**Table of distance to the site's neighbours and change in volume per atom for germanium-doped crystals that contain oxygen**

For 13 germanium-doped crystals that contain oxygen, the distance to the site's neighbours and change in volume per atom were calculated with PET-OMAD-S using UPET and are given below.

| crystal | crystal structure | defect | mean distance to neighbours (Å) | change in volume (%) |
|---|---|---|---|---|
| SiO2 | P3_221 | Ge-doped, cell of 27 atoms | 2.3898 | 6.01 |
| Ag2CO3 | P2_1/m | Ge-doped, cell of 36 atoms | 1.7337 | 2.55 |
| Al4GaCuO8 | F-43m | Ge-doped, cell of 28 atoms | 1.9519 | 2.20 |
| ZnAg2SiO4 | Pc | Ge-doped, cell of 32 atoms | 1.7700 | 1.39 |
| AlAgO2 | Pna2_1 | Ge-doped, cell of 32 atoms | 1.7690 | 1.20 |
| AlGaO3 | R32 | Ge-doped, cell of 40 atoms | 1.9261 | 0.66 |
| Al3InO6 | R3 | Ge-doped, cell of 40 atoms | 1.9216 | 0.65 |
| AlGaIn2O6 | R3 | Ge-doped, cell of 40 atoms | 1.9290 | 0.46 |
| TiO2 | P4_2/mnm | Ge-doped, cell of 24 atoms | 1.9110 | -1.00 |
| RuBiO3 | R3c | Ge-doped, cell of 30 atoms | 2.2095 | -1.29 |
| HfSiSn2O8 | Cmm2 | Ge-doped, cell of 48 atoms | 1.9463 | -1.44 |
| InAgO2 | R-3m | Ge-doped, cell of 28 atoms | 1.9424 | -2.77 |
| ZrO2 | rutile | Ge-doped, cell of 24 atoms | 1.9469 | -3.28 |

Within this set, knowing the distance to the site's neighbours of a crystal says little about its change in volume per atom. The distance to the site's neighbours ranges from 1.7337 Å for Ge-doped Ag2CO3 to 2.3898 Å for Ge-doped SiO2. The distance to the site's neighbours hardly distinguishes Ge-doped Al4GaCuO8 from Ge-doped InAgO2, at 1.9519 Å and 1.9424 Å. The change in volume per atom, at 2.20 % and -2.77 %, does.